We calculated the densities of states near the Fermi level of 16 crystals that contain platinum. The method was SCAN, and the program was VASP. The crystal structures were relaxed beforehand with PBE. Unlike the other columns, the mean atomic mass is not computed. It is fixed by the composition.

```
crystal,structure,mean atomic mass (u),DOS within 0.2 eV of the Fermi level (states/eV per atom)
Mn3Pt,Cu3Au type,90,1.07
AlAgPtIr,P4mm,131,0.62
SrPt2As2,P4/nmm,126,0.59
MnFeCo5Pt,Pmmm,75,0.56
MnFeNiPt,Pmmm,91,0.54
TiNiPt2Si4,Pm,76,0.51
PdPtCl8,Imm2,59,0.48
AlNiAgPt,P4mm,97,0.41
NiPtSiGe,Pmn2_1,89,0.30
NiPdPt2Ge4,Pm,106,0.30
AuPtSi2,P2_1/m,112,0.29
Ni2PdPtSi4,Pm,66,0.26
PdPtSi2,Pmc2_1,89,0.24
NiPtRu2Si4,Pm,71,0.23
Pt6Si2Ge,P-62m,144,0.20
PtIrSi2,Pmn2_1,111,0.13
```

Within this set, the mean atomic mass does not follow the density of states near the Fermi level in any evident way.